For 11 crystals that contain tantalum, the mean nearest-neighbour distance and density of states near the Fermi level were calculated with optB86b-vdW, using VASP, and are collected in the following table.

| crystal | structure | mean nearest-neighbour distance (Å) | DOS within 0.2 eV of the Fermi level (states/eV per atom) |
|---|---|---|---|
| TaAg3 | Cu3Au type | 2.92 | 1.830 |
| TaCo3 | Cu3Au type | 2.55 | 0.953 |
| TiTaCu2 | Pmm2 | 2.70 | 0.671 |
| Ta2Se5 | Cmmm | 2.51 | 0.598 |
| Ta2Al5Rh | P4/mmm | 2.73 | 0.586 |
| TaCrC2 | P4/mmm | 2.16 | 0.580 |
| ZrTi2TaSi4 | Pmmm | 2.62 | 0.556 |
| TaNb4N5 | C2/m | 2.17 | 0.403 |
| TaC | zinc blende | 2.09 | 0.360 |
| TaB2 | P6/mmm | 2.00 | 0.334 |
| TaC | rock salt | 2.23 | 0.320 |

The density of states near the Fermi level is highest for TaAg3 (1.830 states/eV per atom) and lowest for TaC (rock salt) (0.320 states/eV per atom). The mean nearest-neighbour distance and the density of states near the Fermi level broadly rise together: the crystals with a larger mean nearest-neighbour distance mostly have a higher density of states near the Fermi level. An exception is seen with Ta2Al5Rh and TaCo3: Ta2Al5Rh has the larger mean nearest-neighbour distance (2.73 Å against 2.55 Å), yet its density of states near the Fermi level (0.586 states/eV per atom) is lower than that of TaCo3 (0.953 states/eV per atom).